Volume per atom, density and formation energy of crystals that contain silicon from calculation

The volume per atom, density and formation energy in this table belong to 11 crystals that contain silicon and result from calculations with LDA in GPAW. The formula alone fixes the mean atomic mass, so this column does not come from the calculations.

```
crystal	structure	volume per atom (Å³)	density (g/cm³)	mean atomic mass (u)	formation energy (eV/atom)
ZrTa3Si4	Pmm2	15.8	9.803	93.30	-0.3649
ZrWSi2	P-6m2	16.7	8.251	82.81	-0.2557
TaSiC2	P6_3mc	11.9	8.114	58.26	0.0999
MoSiGe	Cm	13.8	7.888	65.55	-0.3958
MoSiGe	Pmn2_1	14.4	7.541	65.55	-0.3896
TiWSi4	F222	13.3	7.150	57.34	-0.5211
CeYCo4Si4	C2/m	14.2	6.770	57.71	-0.8780
NiSiGe	P4/nmm	13.8	6.402	53.14	-0.3395
Zn3SiGe2C3S3	P31m	14.2	4.898	41.81	-0.1050
Si3Ge3N8	R3	10.3	4.761	29.59	-0.7946
SiB4	R-3m	8.9	2.669	14.27	0.2471
```

Of all entries, SiB4 shows the highest formation energy (0.2471 eV/atom) and CeYCo4Si4 the lowest (-0.8780 eV/atom). The mean atomic mass and the formation energy show no clear relation in this table. Compared with measurements, LDA typically gives slightly smaller volumes and therefore slightly higher densities.